Using SevenNet-0 in SevenNet 0.13.0, we calculated the elastic constant C44, elastic constant C33 and minimum optical phonon frequency of 7 crystals of space group I-4m2 that contain silicon, and the results are listed below.

```
crystal    C44 (GPa)  C33 (GPa)  min. optical phonon at Γ (cm⁻¹)
Zr2SiSnO8       37.7      382.9                               67
ZrVNiSi2        55.5      251.8                              127
HfNiPtSi2       36.0      288.7                               74
HfVNiSi2        51.5      256.4                               95
ZrPtRuSi2        4.8      299.8                               78
HfCoNiSi2       46.1      263.7                              100
ZrCoNiSi2       51.6      261.6                              123
```

The table spans minimum optical phonon frequency values from 67 cm⁻¹ for Zr2SiSnO8 up to 127 cm⁻¹ for ZrVNiSi2. On the whole, elastic constant C33 and minimum optical phonon frequency pull in opposite directions here: where the elastic constant C33 is higher, the minimum optical phonon frequency is usually lower. Counterexample: ZrPtRuSi2, elastic constant C33 299.8 GPa, minimum optical phonon frequency 78 cm⁻¹, against HfNiPtSi2, elastic constant C33 288.7 GPa, minimum optical phonon frequency 74 cm⁻¹. The elastic constant C33 is higher for ZrPtRuSi2, the minimum optical phonon frequency higher. The elastic constant C33 of ZrVNiSi2 is 251.8 GPa, almost the same as the 256.4 GPa of HfVNiSi2. Their minimum optical phonon frequency values are clearly apart, though, at 127 cm⁻¹ and 95 cm⁻¹. These results do not show which of the crystals can be made, and some of them have only ever existed on paper.